Calculations with PET-OMat-S+D3(BJ) in UPET 0.3.1 give the change in volume per atom and distance to the site's neighbours shown here. The set holds 10 point defects in crystals that contain germanium.

\begin{tabular}{lrrrr}
\hline
crystal & crystal structure & defect & change in volume (\%) & mean distance to neighbours (Å) \\
\hline
CsGeI3 & R3m & 8.33\% S & -4.761 & 2.423 \\
CdCu2GeSe4 & I-42m & 6.25\% As & -0.310 & 2.408 \\
Co4Si3Ge & R3 & Mn-doped, cell of 32 atoms & 0.348 & 2.538 \\
CoGe & P2\_13 & Cu-doped, cell of 32 atoms & 0.809 & 2.643 \\
Si2GeN4 & Pm & 6.25\% C & 0.960 & 1.807 \\
SiGeN2O & P2\_1 & 16.7\% F & 1.814 & 1.914 \\
Si3Ge3N8 & P-6 & Sb-doped, cell of 28 atoms & 4.058 & 1.969 \\
SiGe3O8 & C2/m & 11.1\% Bi & 4.719 & 2.141 \\
GeSnS4 & P3m1 & 25\% Cl & 4.881 & 2.690 \\
SiGeO4 & C222\_1 & Ag-doped, cell of 24 atoms & 8.197 & 1.982 \\
\hline
\end{tabular}

Compare the two ends. Ag-doped SiGeO4 shows the largest change in volume per atom, 8.197 %. CsGeI3 with 8.33% S shows the smallest change in volume per atom, −4.761 %. Compare distance to the site's neighbours with change in volume per atom. No clear pattern emerges in this table. A mean change in volume per atom of 4.910 % holds for the 3 crystals that contain oxygen. The remaining crystals average 0.855 %.